## Computed change in volume per atom, substitution energy and distance to the site's neighbours for point defects in crystals that contain aluminium

Using GPAW 26.7.0 with LDA, the change in volume per atom, substitution energy and distance to the site's neighbours were computed for 9 point defects in crystals that contain aluminium. The table below summarises the results.

```
crystal     crystal structure                                                               defect  change in volume (%)  substitution energy (eV)  mean distance to neighbours (Å)
AlCuSe2                 I-42d                                           Be-doped, cell of 32 atoms                  -1.8                      0.77                            2.228
BaAl4                  I4/mmm  Si-doped, +1.5% biaxial strain in the (001) plane, cell of 25 atoms                  -1.2                     -0.12                            2.604
AlGaIn4As6               P3m1                                           Si-doped, cell of 36 atoms                  -1.0                      0.79                            2.391
AlB3As2P2                 R3m                                           Ge-doped, cell of 32 atoms                  -0.7                      0.53                            2.057
Al4AsP3                  Amm2  Te-doped, −1.2% biaxial strain in the (001) plane, cell of 32 atoms                   0.6                      1.09                            2.623
AlIn5As6                 P3m1                                           Pb-doped, cell of 36 atoms                   1.2                      1.22                            2.724
Ga3AlN4                 P-43m                                           Mg-doped, cell of 32 atoms                   1.3                      3.20                            2.022
GaAlAs2                  P3m1                                           Pb-doped, cell of 48 atoms                   1.8                      2.00                            2.681
Al10WMo                  P312                                           Pb-doped, cell of 36 atoms                   2.0                      2.04                            2.849
```

The change in volume per atom and the substitution energy generally rose together: a larger change in volume per atom mostly went with a higher substitution energy. Compared with Be-doped AlCuSe2, Si-doped BaAl4 had a larger change in volume per atom, -1.2 % against -1.8 %, and yet a lower substitution energy, -0.12 eV against 0.77 eV, contrary to the tendency. The highest substitution energy in the table was that of Mg-doped Ga3AlN4 (3.20 eV), and the lowest was that of Si-doped BaAl4 (-0.12 eV). Each defect was neutral, and its energy was defined for atoms exchanged with the pure elements.